## Data brief: distance to the site's neighbours and change in volume per atom of point defects in crystals that contain oxygen

This brief covers 12 point defects in crystals that contain oxygen. For each, it gives distance to the site's neighbours and change in volume per atom. The values come from PET-OMat-S calculations run in UPET.

```
crystal     crystal structure                      defect  mean distance to neighbours (Å)  change in volume (%)
La2SeO2                 P-3m1  Ti-doped, cell of 30 atoms                            1.962                −2.117
CdAs2O6                 P-31m  Ge-doped, cell of 27 atoms                            1.913                 0.300
Fe3PO7                    R3m                     7.14% F                            2.107                 0.364
BaTaAlPbO6              F-43m   N-doped, cell of 30 atoms                            1.976                 0.430
Re2MoO9                  Cmmm                     5.56% F                            2.008                 0.515
Li3PO4                 Pmn2_1  Si-doped, cell of 32 atoms                            1.644                 1.310
LiTaO3                    R3c                     16.7% N                            2.186                 2.267
MgNi2O4                I4_1/a                      25% Mn                            1.935                 2.312
Mg3ZnO4                    Cm                     6.25% F                            2.226                 2.366
MgAl2O4                spinel  Se-doped, cell of 56 atoms                            2.380                 2.733
TaBiO4                    P-1   S-doped, cell of 24 atoms                            2.457                 3.715
BaSrZr2O6                Imm2                    8.33% Cl                            2.534                 5.618
```

No crystal here exceeds BaSrZr2O6 with 8.33% Cl in change in volume per atom, at 5.618 %. None falls below Ti-doped La2SeO2, at −2.117 %. The trend is positive. A larger change in volume per atom usually comes with a larger distance to the site's neighbours.

MgNi2O4 with 25% Mn goes against this trend. Its change in volume per atom is larger than that of Fe3PO7 with 7.14% F, 2.312 % against 0.364 %. Yet its distance to the site's neighbours is smaller, 1.935 Å against 2.107 Å. One more case is Si-doped Li3PO4 against Ti-doped La2SeO2. For change in volume per atom, Si-doped Li3PO4 has 1.310 % and Ti-doped La2SeO2 has −2.117 %. For distance to the site's neighbours, Si-doped Li3PO4 has 1.644 Å and Ti-doped La2SeO2 has 1.962 Å. Si-doped Li3PO4 thus combines the larger change in volume per atom with the smaller distance to the site's neighbours.